Data set on crystals that contain selenium, with minimum direct gaps

For 9 crystals that contain selenium, minimum direct gaps were calculated with PW91 in FLEUR MaX-R8.1 and are given in the table. The crystal structures had been relaxed with LDA beforehand. The mean atomic mass came from the formula, not from the calculations.

| crystal | minimum direct gap (eV) | mean atomic mass (u) |
|---|---|---|
| Pb5SeS4 (I4/mmm) | 0.16 | 124.32 |
| Pb4Te3Se (R-3m) | 0.55 | 161.32 |
| K2Se (antifluorite) | 2.56 | 52.39 |
| Pb3TeSeS (P3m1) | 0.37 | 143.37 |
| Mg3SeS2 (P3m1) | 2.90 | 36.00 |
| Cd2TeSe (P3m1) | 0.28 | 107.85 |
| Mg3SeS2 (P-3m1) | 3.10 | 36.00 |
| Cd4Te3Se (P-43m) | 0.65 | 113.93 |
| Cd3SeS2 (P3m1) | 0.82 | 80.05 |

Where the mean atomic mass was higher, the minimum direct gap was mostly smaller. Pb4Te3Se and Pb5SeS4 did not fit the tendency. Pb4Te3Se had the higher mean atomic mass, 161.32 u against 124.32 u, and still the larger minimum direct gap, 0.55 eV against 0.16 eV. Crystals that contain tellurium, 4 in all, averaged 0.46 eV in minimum direct gap, against 1.91 eV for the remaining ones.